### Table of volume per atom, density and formation energy for crystals of space group P-6m2

For 8 crystals of space group P-6m2, the volume per atom, density and formation energy given here come from PET-OMAD-S calculations run in UPET 0.3.1. The formula alone fixes the mean atomic mass, so this column is not a computed result.

```
crystal    volume per atom (Å³)  density (g/cm³)  formation energy (eV/atom)  mean atomic mass (u)
HfTaCu2                   15.81            12.77                        0.24                   122
WMo3N4                     9.88            11.09                       -0.59                    66
TaNb4C5                   11.33             8.98                       -0.25                    61
ZrAlWC                    14.66             8.89                       -0.41                    79
LuTaS2                    20.28             8.60                       -1.03                   105
TaNbPb2S4                 21.30             7.96                       -0.97                   102
Al2SbAs                   20.47             5.08                       -0.10                    63
K2Be2AsP                  21.23             2.63                       -0.41                    34
```

Crystals with a higher density mostly have a smaller volume per atom, though not without exception. HfTaCu2 and TaNb4C5 go against this tendency: HfTaCu2 has the higher density (12.77 g/cm³ against 8.98 g/cm³), yet its volume per atom is larger (15.81 Å³ against 11.33 Å³). Despite its larger volume per atom, HfTaCu2 has the higher density. The reason is the mean atomic mass: 122 u for HfTaCu2 against 61 u for TaNb4C5. Density is that mass divided by the volume per atom. The densities span 2.63 g/cm³ (K2Be2AsP) to 12.77 g/cm³ (HfTaCu2).